Using LDA (VWN) as implemented in FLEUR, we obtain the band gaps of 11 crystals of space group P4mm that contain oxygen, shown in the table. The structures come from a prior relaxation with PBEsol. We take the mean atomic mass from the formula, so it does not depend on the calculations. Band gaps calculated with LDA (VWN) are usually smaller than measured ones.

| crystal | band gap (eV) | mean atomic mass (u) |
|---|---|---|
| CoAsO3 | 0.00 | 36 |
| CoSbO3 | 0.00 | 46 |
| BaSrTiNbO6 | 0.00 | 46 |
| TiGe2SnO6 | 1.11 | 41 |
| KNbO3 | 1.53 | 36 |
| TiSnPb2O6 | 1.65 | 68 |
| PbTiO3 | 1.65 | 61 |
| BaCaTi2O6 | 1.72 | 37 |
| BaTiO3 | 1.79 | 47 |
| SrTiO3 | 1.79 | 37 |
| CaTi2PbO6 | 1.93 | 44 |

No consistent trend links the mean atomic mass to the band gap among the crystals listed. Separating the 8 crystals that contain titanium from the rest gives mean values of band gap of 1.46 eV and 0.51 eV, respectively.